Below are the volume per atom and formation energy of 14 crystals that contain silver. Every value was computed with PBE+U using VASP.

| crystal | structure | volume per atom (Å³) | formation energy (eV/atom) |
|---|---|---|---|
| Eu6Ag6As17 | I-43m | 24.64 | -0.436 |
| Gd3Ag3Pt | R-3 | 23.77 | -0.509 |
| Sr3VAgO6 | R-3c | 14.38 | -2.593 |
| NaNiAg2F6 | P1 | 14.33 | -1.963 |
| FeAg5Si2O8 | C2 | 14.29 | -1.542 |
| MnAlAg2F7 | Ima2 | 13.88 | -2.672 |
| CrAg2O2F | C2/m | 13.66 | -1.510 |
| Ni2AgAuF7 | Imma | 13.63 | -1.755 |
| TaFe2Ag3O6 | C2/m | 12.89 | -1.524 |
| HfNiAgO4 | Imma | 12.82 | -2.053 |
| MnGaAgO4 | Cmcm | 12.17 | -1.490 |
| NdNi6AgO8 | R-3 | 11.84 | -1.174 |
| CrCuAgO3 | Pnna | 11.64 | -1.243 |
| V3CoAgO8 | Cm | 11.42 | -1.966 |

We see no consistent pattern between the formation energy and the volume per atom among these entries. The 9 crystals that contain oxygen have a mean volume per atom of 12.79 Å³, compared with 18.05 Å³ for the rest.